How films that contain scandium compare: ionisation energy and surface energy

We calculated the ionisation energy and surface energy of 7 films that contain scandium. The method was PBEsol, and the program was VASP 6.6.1. The results fill the table below.

<table>
<tr><th>crystal</th><th>crystal structure</th><th>film</th><th>ionisation energy (eV)</th><th>surface energy (J/m²)</th></tr>
<tr><td>ScVO4(101)</td><td>I4_1/a</td><td>13.2 Å</td><td>6.55</td><td>0.83</td></tr>
<tr><td>ScInN2(110)</td><td>P4/mmm</td><td>4.6 Å</td><td>3.87</td><td>1.03</td></tr>
<tr><td>YSc2In2N5(010)</td><td>Immm</td><td>7.0 Å</td><td>3.91</td><td>1.04</td></tr>
<tr><td>Sc2GaInN4(010)</td><td>P2_1/m</td><td>6.3 Å</td><td>4.23</td><td>2.03</td></tr>
<tr><td>Sc3C2F(11-20)</td><td>P-3m1</td><td>6.6 Å</td><td>3.27</td><td>2.09</td></tr>
<tr><td>Y2ScGaN4(010)</td><td>Cm</td><td>8.1 Å</td><td>3.45</td><td>2.21</td></tr>
<tr><td>ScTaN2(11-20)</td><td>P6_3/mmc</td><td>6.1 Å</td><td>3.53</td><td>3.09</td></tr>
</table>

As a rule, the ionisation energy goes down as the surface energy goes up. It is a tendency, not a law. Not every crystal fits. Sc2GaInN4(010) has a higher surface energy than ScInN2(110), 2.03 J/m² against 1.03 J/m². Yet its ionisation energy is higher, 4.23 eV against 3.87 eV. The ionisation energy ranges from 3.27 eV for Sc3C2F(11-20) up to 6.55 eV for ScVO4(101).